### Crystals of space group I4/mmm that contain aluminium compared by density and volume per atom

The density and volume per atom listed here for 8 crystals of space group I4/mmm that contain aluminium are calculated values (LDA, SIESTA 5.4.2). The mean atomic mass is given by the formula rather than calculated.

\begin{tabular}{lrrr}
\hline
crystal & mean atomic mass (u) & density (g/cm³) & volume per atom (Å³) \\
\hline
AlSn2 & 88 & 6.37 & 22.99 \\
HfAl3 & 65 & 6.56 & 16.42 \\
Al3In & 49 & 4.51 & 18.01 \\
Al3Ag & 47 & 4.88 & 16.05 \\
ZrAl3 & 43 & 4.28 & 16.69 \\
Al3Cu & 36 & 4.18 & 14.36 \\
TiAl3 & 32 & 3.53 & 15.15 \\
Al & 27 & 2.85 & 15.73 \\
\hline
\end{tabular}

Sorting by volume per atom roughly sorts by mean atomic mass as well, with higher mean atomic masses mostly among crystals of larger volume per atom. Not every pair fits. Although the volume per atom of Al is larger than that of Al3Cu (15.73 Å³, 14.36 Å³), its mean atomic mass, 27 u, is lower than the 36 u of Al3Cu.